The table lists net spin moment per atom, work function and mean nearest-neighbour distance for 11 films that contain manganese. All values were calculated with LDA in the unnamed plane-wave code.

| crystal | crystal structure | film | net moment per atom (μB) | work function (eV) | mean nearest-neighbour distance (Å) |
|---|---|---|---|---|---|
| MnO2(100) | – | 9 Å, O at the surface | 1.0 | 6.76 | 1.81 |
| MnMoO4(001) | P2/c | 9.5 Å | 0.5 | 5.22 | 1.85 |
| Mn2SO3(100) | – | 9 Å, S at the surface | 1.0 | 6.01 | 1.89 |
| Mn2SeO3(100) | – | 9 Å, Se at the surface | 1.0 | 5.40 | 1.93 |
| MnMoN2(11-20) | P6_3/mmc | 4.2 Å | 0.0 | 4.57 | 1.93 |
| MnNiS2(10-10) | R-3m | 4.8 Å | 0.4 | 5.40 | 2.14 |
| MnRhP4(110) | P2/m | 9.7 Å | 0.1 | 5.27 | 2.21 |
| CaMn2AsP(11-20) | P3m1 | 7.5 Å | 0.8 | 3.98 | 2.34 |
| MnZnS2(110) | P4/mmm | 9.8 Å | 1.0 | 4.33 | 2.40 |
| MnZn3Sn2S6(110) | – | 7 Å, Sn at the surface | 0.4 | 4.03 | 2.47 |
| NbMnGe(10-10) | P-62m | 5.5 Å | 0.4 | 4.41 | 2.48 |

The work function and the mean nearest-neighbour distance tend to move in opposite directions. NbMnGe(10-10) and CaMn2AsP(11-20) go against the tendency. The work function is larger for NbMnGe(10-10), at 4.41 eV against 3.98 eV. Its mean nearest-neighbour distance is still larger, at 2.48 Å against 2.34 Å. For the mean nearest-neighbour distance, MnO2(100) marks the low end of the table and NbMnGe(10-10) the high end.